## Results for point defects in crystals that contain nitrogen: density of states near the Fermi level, maximum shift of a host atom, defect formation energy and outward shift of the neighbours

For each of 8 point defects in crystals that contain nitrogen, we calculated the density of states near the Fermi level, maximum shift of a host atom, defect formation energy and outward shift of the neighbours with PBEsol, using the unnamed plane-wave code, and the results are collected in the table below.

| crystal | crystal structure | defect | DOS within 0.4 eV of the Fermi level (states/eV per atom) | max. shift of a host atom (Å) | defect formation energy (eV) | mean outward shift of neighbours (Å) |
|---|---|---|---|---|---|---|
| AlGa3P2N2 | P3m1 | Al-on-Ga antisite (site 1 of 3), +2.4% biaxial strain in the (0001) plane, cell of 32 atoms | 0.1 | 0.06 | −1.136 | −0.05 |
| HfTiCN | R-3m | N-on-C antisite, cell of 32 atoms | 0.3 | 0.02 | −2.050 | 0.01 |
| W2MoN3 | P-6m2 | Mo vacancy, +2% biaxial strain in the (0001) plane, cell of 23 atoms | 0.5 | 0.09 | −0.916 | 0.02 |
| ZrHf2Ta3N6 | P3m1 | Hf-on-Ta antisite (site 1 of 3), cell of 48 atoms | 0.3 | 0.04 | −1.075 | 0.03 |
| TiMoN2 | C2/m | Mo vacancy (site 3 of 3), cell of 31 atoms | 0.4 | 0.16 | 2.472 | 0.05 |
| ZrHf2TiC2N2 | P4/mmm | Hf vacancy, cell of 31 atoms | 0.3 | 0.14 | 6.926 | 0.06 |
| TiNbCN | C2/m | Ti vacancy, cell of 31 atoms | 0.3 | 0.13 | 4.737 | 0.07 |
| HfTaNb4N6 | Amm2 | Nb vacancy (site 1 of 4), cell of 23 atoms | 0.3 | 0.09 | 3.077 | 0.08 |

The Nb vacancy in HfTaNb4N6 stands out with the largest outward shift of the neighbours in the table (0.08 Å), while the smallest outward shift of the neighbours belongs to the Al-on-Ga antisite in AlGa3P2N2 (−0.05 Å). Crystals with a higher defect formation energy tend to have a larger outward shift of the neighbours as well, although the trend is not strict. Not every pair follows this pattern. Compare the Hf vacancy in ZrHf2TiC2N2 and the Nb vacancy in HfTaNb4N6: the Hf vacancy in ZrHf2TiC2N2 has the higher defect formation energy, 6.926 eV to 3.077 eV, and still its outward shift of the neighbours, 0.06 Å, is smaller than the 0.08 Å of the Nb vacancy in HfTaNb4N6. Two conventions apply to the defects: they are neutral, and their energies are for atoms exchanged with the pure elements.